# Results for crystals of space group P2: band gaps

For 8 crystals of space group P2, the band gaps were calculated with optB88-vdW using SIESTA, and the results are collected in the table below. The geometries used here were obtained from an earlier relaxation with r2SCAN. Unlike the other columns, the mean atomic mass requires no calculation, as it is fixed by the formula.

```
crystal      mean atomic mass (u)  band gap (eV)
SnSiO4                       35.1            2.7
Si2GeSn3O12                  37.6            2.5
SiGe2Sn3O12                  40.1            2.3
GeSnO4                       42.6            2.1
TiNbWSi6                     54.8            0.0
TiVWSi6                      50.1            0.0
ZrTiWSi6                     54.6            0.0
HfTiWSi6                     64.3            0.0
```

For the 4 entries that contain oxygen, the mean band gap comes to 2.4 eV. For all other entries it is 0.0 eV. The band gap and the mean atomic mass broadly move in opposite directions: crystals with a larger band gap mostly show a lower mean atomic mass.